## Calculated minimum direct gap and ionisation energy of films that contain sulfur

Below are 7 films that contain sulfur. The minimum direct gap and ionisation energy in the table come from PBEsol+D3(BJ) calculations run in SIESTA. All geometries come from an earlier relaxation with PBEsol.

```
crystal           crystal structure                    film  minimum direct gap (eV)  ionisation energy (eV)
Zn4HgS5(11-20)                  R3m                   7.7 Å                      2.1                     6.0
Ag2GeS3(100)                 Cmc2_1                   5.8 Å                      1.6                     5.7
Cd2SeS(010)                  Pmc2_1                   7.3 Å                      1.5                     5.7
Zn3Hg3Se4S2(100)                  –  11 Å, S at the surface                      1.2                     5.5
ZnSiCS(11-20)                   R3m                   9.9 Å                      1.2                     4.9
MgS(110)                  rock salt                   9.2 Å                      1.4                     4.7
KCuS2(100)                     Cmcm                  10.8 Å                      0.4                     4.5
```

There is a tendency for the minimum direct gap to be larger where the ionisation energy is higher. Compare Zn3Hg3Se4S2(100) with MgS(110): at 5.5 eV against 4.7 eV, the ionisation energy of Zn3Hg3Se4S2(100) is higher, while its minimum direct gap of 1.2 eV is smaller than the 1.4 eV of MgS(110). Of all entries, Zn4HgS5(11-20) has the largest minimum direct gap (2.1 eV), while the minimum direct gap of KCuS2(100) is smallest (0.4 eV).